Calculated density, mean nearest-neighbour distance and band gap of 6 crystals that contain oxygen. Method r2SCAN, program unnamed.

```
crystal     structure  density (g/cm³)  mean nearest-neighbour distance (Å)  band gap (eV)
ZnCd3O4          C2/m             7.95                               2.2406           0.29
NaLaSn2O6      P4/mmm             6.24                               2.1723           2.47
GeSnO2           P4mm             5.82                               2.1147           0.98
SeO2       P2_12_12_1             4.03                               1.6763           3.79
ZrTi3N4O2        Amm2             3.58                               1.8996           1.06
MgV2O6           Amm2             2.77                               1.7493           2.35
```

Mean nearest-neighbour distance tends to fall as band gap rises in this table. For NaLaSn2O6 the band gap is larger than for ZrTi3N4O2 (2.47 eV, 1.06 eV), but the mean nearest-neighbour distance is larger (2.1723 Å, 1.8996 Å). Band gap is largest for SeO2 (3.79 eV) and smallest for ZnCd3O4 (0.29 eV).